# Results for sheets that contain tungsten (energy above the bulk, layer spacing and mean nearest-neighbour distance)

I calculated the energy above the bulk, layer spacing and mean nearest-neighbour distance of 16 sheets that contain tungsten with MACE-MPA-0+D3(BJ), using MACE 0.3.16, and the values are collected in the table below.

```
crystal        form  energy above the bulk (J/m²)  layer spacing (Å)  mean nearest-neighbour distance (Å)
WTeS       4 layers                          0.71             6.6534                                 2.53
WTeSe      3 layers                          0.69             6.5805                                 2.61
WMoTe4     3 layers                          0.56             7.0235                                 2.71
WMo3Se4S4  2 layers                          0.54             6.2576                                 2.45
WMo2Se3S3  2 layers                          0.54             6.3383                                 2.45
W3Se2S4    4 layers                          0.53             6.2485                                 2.44
WMoSe2S2   3 layers                          0.52             6.2703                                 2.44
W2Se3S     2 layers                          0.52             6.4756                                 2.48
W2SeS3     2 layers                          0.52             6.2042                                 2.43
WMoS4      3 layers                          0.52             6.1961                                 2.40
WSe2       2 layers                          0.52             6.6072                                 2.54
WMo2Se6    2 layers                          0.51             6.5421                                 2.53
W2MoS6     2 layers                          0.51             6.0642                                 2.40
WS2        5 layers                          0.50             6.2354                                 2.41
WMoSe4     2 layers                          0.50             6.5222                                 2.53
Cu2WSe2S2  2 layers                          0.50             5.2859                                 2.30
```

There is a loose tendency for crystals with a larger mean nearest-neighbour distance to have a larger layer spacing too. Compare WTeSe with WTeS. The mean nearest-neighbour distance of WTeSe is 2.61 Å, that of WTeS 2.53 Å, but the layer spacing of WTeSe, 6.5805 Å, is smaller than that of WTeS, 6.6534 Å. WMoTe4 comes out on top in mean nearest-neighbour distance at 2.71 Å, while Cu2WSe2S2 sits at the bottom with 2.30 Å.